For 11 films that contain tantalum, the density of states near the Fermi level and work function were calculated with LDA, using GPAW, and are collected in the following table. The crystal structures had been relaxed with PBEsol before these calculations were made.

| crystal | crystal structure | film | DOS within 0.2 eV of the Fermi level (states/eV per atom) | work function (eV) |
|---|---|---|---|---|
| TaNbB2(010) | Amm2 | 9.8 Å | 0.5 | 4.340 |
| TaWSi2Ge2(010) | Amm2 | 4.6 Å | 0.9 | 4.761 |
| TaC(110) | zinc blende | 15.3 Å | 0.4 | 4.393 |
| HfTa3(010) | Cmmm | 11.8 Å | 1.5 | 4.534 |
| Ta2NbW3(100) | – | 10 Å, Nb at the surface | 1.3 | 4.174 |
| ZrTaC2(10-10) | R-3m | 5.6 Å | 0.6 | 4.355 |
| Ta3Si2Ge4(001) | C2 | 13.4 Å | 0.6 | 4.594 |
| TaNb3N4(100) | Imm2 | 7.3 Å | 0.5 | 4.408 |
| HfTa2C3(10-10) | P-3m1 | 11.0 Å | 0.3 | 4.683 |
| TaW6(001) | C2/m | 7.0 Å | 0.8 | 4.333 |
| HfTaC2(110) | P4/mmm | 9.0 Å | 0.2 | 3.799 |

In this table, the work function does not follow the density of states near the Fermi level in any clear way. The 4 crystals that contain carbon have a mean density of states near the Fermi level of 0.4 states/eV per atom, and the others one of 0.9 states/eV per atom. The highest density of states near the Fermi level in the table is found for HfTa3(010) (1.5 states/eV per atom), and the lowest for HfTaC2(110) (0.2 states/eV per atom).